### Results on volume per atom and density for crystals of space group Immm that contain aluminium

Calculations with UPET at the PET-OMat-S level have now been completed for 20 crystals of space group Immm that contain aluminium, and the table gives their volume per atom and density. Mean atomic masses were taken from the formulas, not from the calculations.

```
crystal,mean atomic mass (u),volume per atom (Å³),density (g/cm³)
MgAlB4,16,8.93,2.93
ScAl2N3,23,9.57,4.08
Sc2AlN3,26,10.60,4.15
Sc2Al2InN5,33,10.75,5.08
AlCoCu2,53,11.92,7.42
AlFeF5,25,12.33,3.42
AlCo2Rh,62,12.40,8.29
AlCo2Ir,84,12.57,11.13
Al2Cu,39,14.57,4.46
Ta4Al8Cu3Pt,83,15.68,8.78
Al2Os,81,15.70,8.61
Ta4Al8CuPt3,99,15.90,10.37
TiAl2,34,16.29,3.46
TiAl4,31,16.33,3.17
Nb3Al,76,17.86,7.10
Sc2AlP3,35,18.07,3.21
Sc2AlAs3,57,20.18,4.69
Al2GaInTe3Se,88,25.84,5.62
AlIn5Sb6,111,28.02,6.58
Ba3Al2Sn2,100,36.37,4.59
```

In general, the volume per atom is larger where the mean atomic mass is higher, with some exceptions. The trend does not hold for AlCo2Ir and Sc2AlP3. Although AlCo2Ir has the higher mean atomic mass (84 u against 35 u), its volume per atom is smaller: 12.57 Å³ against 18.07 Å³. Similar mean atomic masses do not mean similar volumes per atom, as Ta4Al8CuPt3 and Ba3Al2Sn2 show with 99 u and 100 u against 15.90 Å³ and 36.37 Å³.